The density, bulk modulus and Debye temperature in this table come from PET-OMat-S calculations in UPET 0.3.1 and cover 13 crystals of three elements.

| crystal | density (g/cm³) | bulk modulus (GPa) | elastic Debye temperature (K) |
|---|---|---|---|
| Lu2YCd3 (P-3m1) | 8.5 | 58.0 | 209 |
| SiGe2Pb3 (P3m1) | 6.7 | 40.5 | 195 |
| Na3CrI6 (P-31c) | 3.9 | 12.3 | 110 |
| FeCu5Sn6 (R-3) | 7.9 | 66.3 | 240 |
| MnFeB2 (Pmn2_1) | 6.7 | 243.0 | 785 |
| CoIrW (Imma) | 17.4 | 284.6 | 384 |
| Hf3TiMo8 (P-4m2) | 10.5 | 196.6 | 306 |
| In2AuSb3 (Imm2) | 6.4 | 40.2 | 83 |
| MgCoF4 (Cmmm) | 3.8 | 95.9 | 459 |
| Co2Cu2Pt (R3m) | 11.7 | 177.0 | 367 |
| TaNb3Mo2 (P-3m1) | 10.4 | 198.6 | 225 |
| Nb4CN3 (Pm-3m) | 7.9 | 275.2 | 563 |
| CdPb2Se3 (Immm) | 7.6 | 47.8 | 179 |

The highest Debye temperature in the table belongs to MnFeB2 (785 K), the lowest to In2AuSb3 (83 K). Crystals with a higher bulk modulus mostly have a higher Debye temperature as well, though not in every case. TaNb3Mo2 does not fit the trend. Compared with MgCoF4, its bulk modulus is higher (198.6 GPa against 95.9 GPa), while its Debye temperature is lower (225 K against 459 K).